## Table: mean nearest-neighbour distance, elastic constant C44 and density of states near the Fermi level for crystals of the Cu3Au type that contain platinum

For 6 crystals of the Cu3Au type that contain platinum, the mean nearest-neighbour distance, elastic constant C44 and density of states near the Fermi level were computed with AM05 in VASP. The table shows them. The mean atomic mass column comes from the formula, not from the calculations.

| crystal | mean nearest-neighbour distance (Å) | C44 (GPa) | DOS within 0.2 eV of the Fermi level (states/eV per atom) | mean atomic mass (u) |
|---|---|---|---|---|
| NiPt3 | 2.6973 | 127.8 | 1.6 | 160.98 |
| CoPt3 | 2.7002 | 135.8 | 1.3 | 161.04 |
| ScPt3 | 2.7902 | 137.0 | 0.7 | 157.55 |
| MnPt3 | 2.7315 | 140.6 | 0.8 | 160.04 |
| Ni3Pt | 2.5406 | 147.0 | 1.7 | 92.79 |
| Co3Pt | 2.5445 | 171.5 | 1.2 | 92.97 |

As a tendency, a higher elastic constant C44 goes with a lower mean atomic mass. CoPt3 and NiPt3 go against this. The elastic constant C44 of CoPt3 is higher (135.8 GPa against 127.8 GPa), but its mean atomic mass is higher (161.04 u against 160.98 u). Of the crystals in the table, Co3Pt has the highest elastic constant C44, 171.5 GPa, and NiPt3 the lowest elastic constant C44, 127.8 GPa.